Calculated lattice parameter c, band gap and lattice parameter b of 6 crystals of space group Amm2 that contain phosphorus are given below. Method: revTPSS. Program: VASP.

| crystal | c (Å) | band gap (eV) | b (Å) |
|---|---|---|---|
| In4AsP3 | 11.93 | 0.384 | 8.444 |
| Al2In2AsP3 | 11.49 | 1.370 | 8.095 |
| Al4AsP3 | 11.06 | 1.331 | 7.824 |
| B4BiP3 | 9.59 | 0.000 | 6.770 |
| B4SbP3 | 9.46 | 0.248 | 6.677 |
| B4AsP3 | 9.19 | 1.012 | 6.498 |

The largest lattice parameter c belongs to In4AsP3, at 11.93 Å. The smallest belongs to B4AsP3, at 9.19 Å. Sorted by lattice parameter c, the crystals stand in exactly the same order as sorted by lattice parameter b, without exception. With only one element changing down its group, the lattice parameter c grows at each step (B4AsP3 9.19 Å, B4SbP3 9.46 Å, B4BiP3 9.59 Å).